**Computed energy above the bulk, layer spacing and mean nearest-neighbour distance for a set of sheets that contain selenium**

The table below lists the energy above the bulk, layer spacing and mean nearest-neighbour distance of 17 sheets that contain selenium, all calculated with rev-vdW-DF2 in VASP.

| crystal | form | energy above the bulk (J/m²) | layer spacing (Å) | mean nearest-neighbour distance (Å) |
|---|---|---|---|---|
| Ge2SeS | 4 layers | 0.52 | 5.39 | 2.49 |
| TiSe2 | 4 layers | 0.42 | 6.05 | 2.55 |
| ZrTaSe2S2 | 3 layers | 0.41 | 6.03 | 2.54 |
| Pt3Se4S2 | 2 layers | 0.40 | 5.21 | 2.45 |
| TaMoSe2S2 | 2 layers | 0.40 | 6.13 | 2.47 |
| TaSeS | 4 layers | 0.39 | 6.27 | 2.52 |
| W2SeS3 | 3 layers | 0.39 | 6.31 | 2.43 |
| GaInTeSe | 3 layers | 0.38 | 4.99 | 2.62 |
| Zn3SiSe | 3 layers | 0.37 | 6.94 | 2.47 |
| PtSnSe2S2 | 2 layers | 0.37 | 5.55 | 2.49 |
| BiSbSe3 | 3 layers | 0.34 | 9.57 | 2.88 |
| Zr2Se3S | 3 layers | 0.33 | 6.09 | 2.63 |
| TaSnSe4 | 2 layers | 0.33 | 6.03 | 2.61 |
| Sn3Se2S4 | 2 layers | 0.29 | 5.97 | 2.62 |
| HgPbSe2 | 3 layers | 0.29 | 8.04 | 2.73 |
| In2TeSe | 3 layers | 0.26 | 8.58 | 2.77 |
| In6Se5S | 2 layers | 0.26 | 8.35 | 2.64 |

As a rule, crystals with a larger mean nearest-neighbour distance tend to have a lower energy above the bulk, though the tendency is not strict. The tendency breaks down for TiSe2 and Zn3SiSe: TiSe2 has the larger mean nearest-neighbour distance of the two (2.55 Å against 2.47 Å), yet its energy above the bulk (0.42 J/m²) is higher than that of Zn3SiSe (0.37 J/m²).